Results for films that contain iron: net spin moment per atom and density of states near the Fermi level

The net spin moment per atom and density of states near the Fermi level of 6 films that contain iron follow, all computed in Quantum ESPRESSO with LDA.

```
crystal           crystal structure                     film  net moment per atom (μB)  DOS within 0.2 eV of the Fermi level (states/eV per atom)
Fe2Au3(111)                       –  12 Å, Fe at the surface                     1.229                                                        1.1
Fe4Ni3Ru2(10-10)                  –  10 Å, Ru at the surface                     1.176                                                        1.6
FeNi2Pt(110)                   Pmmm                    4.1 Å                     1.173                                                        1.1
FeNi3(111)               Cu3Au type                    8.0 Å                     1.161                                                        0.8
FeNiB2(010)                    Amm2                    5.6 Å                     0.188                                                        0.6
LiFeS2(10-10)                 P-3m1                   11.6 Å                     0.160                                                        0.5
```

At the top in net spin moment per atom stands Fe2Au3(111) with 1.229 μB, at the bottom LiFeS2(10-10) with 0.160 μB. Sorting by net spin moment per atom roughly sorts by density of states near the Fermi level too: the larger the net spin moment per atom, the higher the density of states near the Fermi level, on the whole. Compare Fe2Au3(111) with Fe4Ni3Ru2(10-10): the net spin moment per atom of Fe2Au3(111) is larger at 1.229 μB (against 1.176 μB), but its density of states near the Fermi level of 1.1 states/eV per atom is lower than the 1.6 states/eV per atom of Fe4Ni3Ru2(10-10). Compare Fe4Ni3Ru2(10-10) and FeNi3(111). Their net spin moments per atom nearly match at 1.176 μB and 1.161 μB, while their densities of states near the Fermi level stand clearly apart at 1.6 states/eV per atom and 0.8 states/eV per atom.